The table below lists the mean nearest-neighbour distance, formation energy, maximum atomic spin moment and density of 8 crystals that contain copper. All values were calculated with r2SCAN in VASP.

```
crystal               mean nearest-neighbour distance (Å)  formation energy (eV/atom)  max. spin moment of an atom (μB)  density (g/cm³)
FeCu7 (Fm-3m)                                      2.5448                        0.12                               2.9              8.9
Ti3Cu4 (I4/mmm)                                    2.5763                       -0.14                               0.4              6.9
MnCu4HgGe2Te8 (Amm2)                               2.6027                       -0.19                               4.3              6.1
ScCr2CuS4 (P4/mmm)                                 2.3349                       -0.76                               1.7              4.2
CuSnO3 (R-3)                                       2.0448                       -1.28                               0.7              6.8
Cu3Sn4O12 (Im-3)                                   1.9176                       -1.39                               0.2              6.5
ZnGa2In2CuO8 (Pm)                                  1.9734                       -1.73                               0.7              6.4
Sr2CuWO6 (Fm-3m)                                   2.1082                       -2.50                               0.7              6.9
```

Across most of the table, the crystals with a larger mean nearest-neighbour distance are also the ones with a higher formation energy. FeCu7 and MnCu4HgGe2Te8 are one counterexample. The mean nearest-neighbour distance of MnCu4HgGe2Te8 (2.6027 Å) is larger than that of FeCu7 (2.5448 Å), but the formation energy of MnCu4HgGe2Te8 (-0.19 eV/atom) is lower than that of FeCu7 (0.12 eV/atom). The highest formation energy in the table belongs to FeCu7 (0.12 eV/atom), and the lowest to Sr2CuWO6 (-2.50 eV/atom). Among the crystals, 4 contain oxygen. Their mean formation energy is -1.73 eV/atom, compared with -0.24 eV/atom for the remaining ones.